The following table gives the minimum direct gaps of 9 crystals that contain arsenic, as calculated in GPAW with rSCAN. Before these calculations, the structures were relaxed with HSE06. The mean atomic mass column follows from the chemical formula and does not depend on the calculations.

```
crystal             minimum direct gap (eV)  mean atomic mass (u)
InAsF6 (R-3)                          4.598                 37.97
GaAsO3 (R3m)                          3.855                 38.53
YAsO3 (R3m)                           4.824                 42.36
InAsO3 (R3m)                          3.793                 47.55
MgSiAs2 (I-42d)                       1.508                 50.56
CaSiAs2 (I-42d)                       1.778                 54.50
SrSiAs2 (I-42d)                       1.391                 66.39
Ba2Ca2BiAsS (I4mm)                    0.732                 95.83
LaAs2 (P2_1/c)                        0.935                 96.25
```

The minimum direct gap and the mean atomic mass mostly move in opposite directions. A crystal with a larger minimum direct gap usually has a lower mean atomic mass. Compare YAsO3 and InAsF6: the minimum direct gap is larger for YAsO3 (4.824 eV as opposed to 4.598 eV), yet the mean atomic mass of YAsO3 is higher, at 42.36 u against 37.97 u. At the upper end of the minimum direct gap values is YAsO3, with 4.824 eV. At the lower end is Ba2Ca2BiAsS, with 0.732 eV.